Calculated change in volume per atom and substitution energy for point defects in crystals that contain phosphorus

For 9 point defects in crystals that contain phosphorus, the table gives the change in volume per atom and substitution energy as calculated with PBEsol in GPAW 26.7.0.

| crystal | crystal structure | defect | change in volume (%) | substitution energy (eV) |
|---|---|---|---|---|
| BeGeP2 | I-42d | B-doped, cell of 32 atoms | −1.80 | 1.2 |
| Al5B2As5P2 | R3m | Si-doped, cell of 42 atoms | −0.65 | 1.2 |
| Al3InP4 | P-4m2 | Sn-doped, cell of 32 atoms | 0.12 | 1.2 |
| Al4As3P | R3m | Sn-doped, +3% biaxial strain in the (0001) plane, cell of 32 atoms | 0.16 | 1.4 |
| LiFeP | P4/nmm | Mn-doped, cell of 24 atoms | 0.22 | 0.3 |
| Al3In3AsP5 | P3m1 | Sn-doped, cell of 48 atoms | 0.25 | 0.9 |
| ZnGeP2 | P-4m2 | S-doped, cell of 32 atoms | 0.83 | −0.1 |
| Zn2SiGeP4 | I-4 | Sn-doped, cell of 32 atoms | 2.20 | 0.7 |
| Al2B3P5 | Cm | Si-doped, cell of 30 atoms | 2.62 | 0.5 |

Looking at the substitution energy column, the highest value belongs to Sn-doped Al4As3P (1.4 eV) and the lowest to S-doped ZnGeP2 (−0.1 eV). On the whole, the change in volume per atom is smaller where the substitution energy is higher. The tendency does not hold for Sn-doped Al4As3P and B-doped BeGeP2: Sn-doped Al4As3P has the higher substitution energy, 1.4 eV against 1.2 eV, but a larger change in volume per atom, 0.16 % against −1.80 %. Likewise, Sn-doped Zn2SiGeP4 does not fit the pattern when set beside Mn-doped LiFeP. Its substitution energy is higher (0.7 eV against 0.3 eV), yet the change in volume per atom of Sn-doped Zn2SiGeP4 is larger than that of Mn-doped LiFeP, 2.20 % against 0.22 %. Grouping the crystals helps here: the 3 that contain arsenic have a mean substitution energy of 1.2 eV, the rest a mean of 0.6 eV. Here the defects are treated as neutral, with their energies given for exchange of atoms with the pure elements.